Calculated mean nearest-neighbour distance and work function of films with (101) faces

All mean nearest-neighbour distance and work function values in the following table come from PBEsol calculations in the unnamed code. The table covers 10 films with (101) faces.

```
crystal         crystal structure                     film  mean nearest-neighbour distance (Å)  work function (eV)
NiRuSi4(101)               P4/mmm                   12.7 Å                                2.306               5.043
WGe2(101)                  I4/mmm                    6.1 Å                                2.632               4.845
Fe2B(101)                  I4/mcm                    6.4 Å                                2.048               4.428
Ti5AlSb2(101)              I4/mcm                   11.5 Å                                2.697               3.906
Mg2Pt(101)                 I4/mcm                   18.9 Å                                2.669               3.901
Nb3V13Pt2(101)                  –  11 Å, Nb at the surface                                2.517               3.715
Zr2Ni(101)                 I4/mcm                    8.0 Å                                2.587               3.594
Ti2Pd(101)                      –  12 Å, Ti at the surface                                2.656               3.359
Th4AlAu(101)                    –   9 Å, Au at the surface                                2.988               3.344
Th2Al(101)                      –  11 Å, Th at the surface                                3.029               3.310
```

I see a tendency for mean nearest-neighbour distance and work function to move in opposite directions, with some exceptions. There are exceptions, such as Ti5AlSb2(101) and Zr2Ni(101): Ti5AlSb2(101) has the larger mean nearest-neighbour distance (2.697 Å against 2.587 Å), yet its work function is larger (3.906 eV against 3.594 eV).

WGe2(101) and Nb3V13Pt2(101) do not follow the tendency either: WGe2(101) has the larger mean nearest-neighbour distance (2.632 Å against 2.517 Å), yet its work function is larger (4.845 eV against 3.715 eV). WGe2(101) and Ti2Pd(101) have nearly the same mean nearest-neighbour distance (2.632 Å and 2.656 Å) but clearly different work functions (4.845 eV and 3.359 eV).